Calculated values of the density, mean nearest-neighbour distance and formation energy for 8 crystals that contain yttrium are summarized below. The calculations used PBEsol as implemented in SIESTA 5.4.2.

| crystal | structure | density (g/cm³) | mean nearest-neighbour distance (Å) | formation energy (eV/atom) |
|---|---|---|---|---|
| YScAl2O6 | Imm2 | 4.80 | 1.94 | -3.436 |
| LuYMgO4 | I4mm | 7.15 | 2.01 | -3.199 |
| YSc2AlN4 | P2/m | 4.75 | 2.22 | -1.911 |
| Y2Au2S3O | Pm | 6.99 | 2.25 | -1.496 |
| YScN2 | R-3m | 5.26 | 2.31 | -2.206 |
| YNiSi3 | Cmmm | 4.81 | 2.39 | -0.789 |
| Y2PCl3 | P4/mmm | 3.36 | 2.65 | -1.959 |
| Y3Zn2Au | P4/mmm | 7.64 | 3.03 | -0.537 |

A larger mean nearest-neighbour distance is mostly accompanied by a higher formation energy in this set, though not in every case. An example that departs from the trend is YScN2. Its mean nearest-neighbour distance of 2.31 Å lies above the 2.22 Å of YSc2AlN4, yet its formation energy is lower: -2.206 eV/atom against -1.911 eV/atom. One more departure from the trend concerns Y2PCl3 and Y2Au2S3O, where the crystal with the larger mean nearest-neighbour distance, Y2PCl3 at 2.65 Å against 2.25 Å, does not have the expected formation energy: its value of -1.959 eV/atom is lower than the -1.496 eV/atom found for Y2Au2S3O. The values of the mean nearest-neighbour distance span a range between YScAl2O6, at 1.94 Å, and Y3Zn2Au, at 3.03 Å.